### Effective electron mass and band gap of crystals that contain aluminium

The table below lists effective electron mass and band gap for 7 crystals that contain aluminium, calculated with LDA in CP2K. The structures used were those relaxed previously with PBEsol, a separate method. The column for mean atomic mass is obtained from the formula of each crystal and not from the calculations.

```
crystal               electron mass (mₑ)  band gap (eV)  mean atomic mass (u)
ScAlO3 (C2/m)                       1.28          4.057                 23.99
AlAsO4 (P3_121)                     0.53          3.904                 27.65
Al2GaN3 (P-3m1)                     0.35          2.599                 27.62
ScAl2BiO6 (P4_2/mcm)                0.42          2.295                 40.39
AlGaIn2O6 (Cm)                      0.24          1.898                 42.23
Al2InAs3 (C222)                     0.07          0.974                 65.59
Al3In2As5 (R3m)                     0.05          0.578                 68.52
```

As a tendency, the crystals whose band gap is larger also show a larger effective electron mass. Against the tendency, Al2GaN3 shows a larger band gap than ScAl2BiO6 (2.599 eV against 2.295 eV) together with a smaller effective electron mass (0.35 mₑ against 0.42 mₑ).